Band gaps for crystals of space group I-4 that contain oxygen

For a first look at crystals of space group I-4 that contain oxygen, the table shows the band gaps of 11 of them, as calculated with PBEsol in VASP. Keep in mind that the structures were first relaxed with PBE, and only then were the values calculated with another method. You do not need a calculation for the mean atomic mass: it comes straight from the formula. One caution: these calculations can't show whether every crystal here can be made. Some are only known on paper.

| crystal | mean atomic mass (u) | band gap (eV) |
|---|---|---|
| BaSrRuPbO6 | 63 | 0.00 |
| ZnSO4 | 27 | 4.43 |
| BaSrRuSnO6 | 54 | 0.00 |
| SrCaW2O8 | 52 | 4.20 |
| SiO2 | 20 | 5.67 |
| Al4As3PO16 | 26 | 4.21 |
| ZrHfGe2O8 | 45 | 3.77 |
| Zr2TiSiO8 | 32 | 3.03 |
| VBi2AsO8 | 56 | 2.38 |
| AlAsO4 | 28 | 4.11 |
| Ba2WTeO8 | 60 | 3.02 |

Zr2TiSiO8 and Ba2WTeO8 have nearly the same band gap (3.03 eV and 3.02 eV), but clearly different values of the mean atomic mass: 32 u and 60 u. As a general tendency, the mean atomic mass is lower where the band gap is larger. SrCaW2O8 and Zr2TiSiO8 go against this. With 4.20 eV, SrCaW2O8 has the larger band gap (for Zr2TiSiO8 it is 3.03 eV), but the mean atomic mass of SrCaW2O8, 52 u, is higher than that of Zr2TiSiO8, 32 u. If you take only the 3 crystals that contain barium, their band gap averages 1.01 eV, compared with 3.98 eV for the rest.